# Table of density, volume per atom and minimum direct gap for crystals of four elements

For 6 crystals of four elements I computed the density, volume per atom and minimum direct gap with r2SCAN. The calculations were carried out in the unnamed plane-wave code, and the table summarizes the results. Unlike the other columns, the mean atomic mass is not a result of the calculations but is fixed by the formula.

```
crystal             density (g/cm³)  volume per atom (Å³)  minimum direct gap (eV)  mean atomic mass (u)
MgZn2Ge3O6 (P3m1)              4.29                  15.1                      0.6                    39
AlGaP2O8 (C2)                  2.78                  14.3                      5.7                    24
Ba2CaSn3O9 (P-3m1)             6.58                  13.7                      2.1                    54
BaCaCd4Sb4 (P2/m)              5.98                  30.9                      0.4                   111
SrCaTi2O6 (Pmm2)               4.49                  11.8                      2.7                    32
YScTa2O8 (C2)                  7.43                  11.6                      4.5                    52
```

Crystals with a higher mean atomic mass tend to have a higher density as well, although the trend is not strict. This does not hold for BaCaCd4Sb4 and YScTa2O8. Although BaCaCd4Sb4 has the higher mean atomic mass (111 u against 52 u), its density (5.98 g/cm³) is lower than that of YScTa2O8 (7.43 g/cm³). Although its atoms are heavier, BaCaCd4Sb4 is the less dense of the two. The reason is that they take up more room, with a volume per atom of 30.9 Å³ against 11.6 Å³ for YScTa2O8. In this set, the density is highest for YScTa2O8 and lowest for AlGaP2O8, at 7.43 g/cm³ and 2.78 g/cm³ respectively.